**Effective electron mass and band gap in crystals that contain zinc**

This table reports calculated effective electron mass and band gap for 9 crystals that contain zinc. The calculations used mBJ in VASP. Geometries were taken from a prior relaxation with HSE06. Mean atomic masses were determined from the formulas and are not computed results.

```
crystal                mean atomic mass (u)  electron mass (mₑ)  band gap (eV)
MgZnC2N4 (I2_12_12_1)                    21                0.94           5.55
ZnSiN2 (Pna2_1)                          30                0.37           4.42
BaSrZn2O4 (Amm2)                         52                0.45           3.89
ZnS (P3m1)                               49                0.27           3.67
MgZnC2N4 (P2/m)                          21                0.69           3.64
InGaZnO4 (R3m)                           45                0.33           2.94
ZnO (rock salt)                          41                0.30           2.84
Zn4CdSe3S2 (R3m)                         67                0.22           2.70
Zn2GaAgS4 (Ama2)                         55                0.27           1.59
```

A larger effective electron mass generally goes with a lower mean atomic mass in this set. BaSrZn2O4 and ZnO run counter to this trend. The effective electron mass is 0.45 mₑ for BaSrZn2O4 and 0.30 mₑ for ZnO, whereas the mean atomic mass is 52 u and 41 u, so that the mean atomic mass of BaSrZn2O4 is higher despite its larger effective electron mass. The smallest effective electron mass in the table is that of Zn4CdSe3S2 (0.22 mₑ), and the largest effective electron mass is that of MgZnC2N4 (I2_12_12_1) (0.94 mₑ). The mean effective electron mass is 0.67 mₑ among the 3 crystals that contain nitrogen and 0.31 mₑ among the remainder.